The following table holds calculated values. It gives the band gaps for 15 crystals of space group R-3m that contain oxygen. The calculations used LDA (VWN) in FLEUR. The structures used here were not relaxed with the same method. Their relaxation had been done with PBE. Unlike the other columns, the mean atomic mass does not come from the calculations. It is read off the formula.

| crystal | mean atomic mass (u) | band gap (eV) |
|---|---|---|
| AuSbO2 | 87.7 | 0.00 |
| CoAgO2 | 49.7 | 0.00 |
| ZrHfO4 | 55.6 | 3.29 |
| Mg3ZnO4 | 25.3 | 3.06 |
| HfNbO4 | 55.9 | 0.00 |
| NaInO2 | 42.5 | 0.76 |
| NbGeO4 | 38.3 | 0.00 |
| HfTaO4 | 70.6 | 0.00 |
| KScO2 | 29.0 | 3.50 |
| LiCoO2 | 24.5 | 0.83 |
| Li2NbCo3O8 | 29.4 | 0.64 |
| AuAsO2 | 76.0 | 0.25 |
| LiGaO2 | 27.2 | 3.69 |
| LiAlO2 | 16.5 | 6.11 |
| InCuO2 | 52.6 | 0.20 |

The 4 crystals that contain lithium have a mean band gap of 2.82 eV. The remaining crystals have a mean of 1.01 eV. In most cases, the crystal with the larger band gap has the lower mean atomic mass. ZrHfO4 and NbGeO4 go against this tendency. The band gap of ZrHfO4 is larger, at 3.29 eV against 0.00 eV. Yet its mean atomic mass is higher, at 55.6 u against 38.3 u. Another counterexample involves AuAsO2 and CoAgO2. Of the two, AuAsO2 has the larger band gap: 0.25 eV, while CoAgO2 has 0.00 eV. Still, AuAsO2 has a mean atomic mass of 76.0 u, which is higher than the 49.7 u of CoAgO2.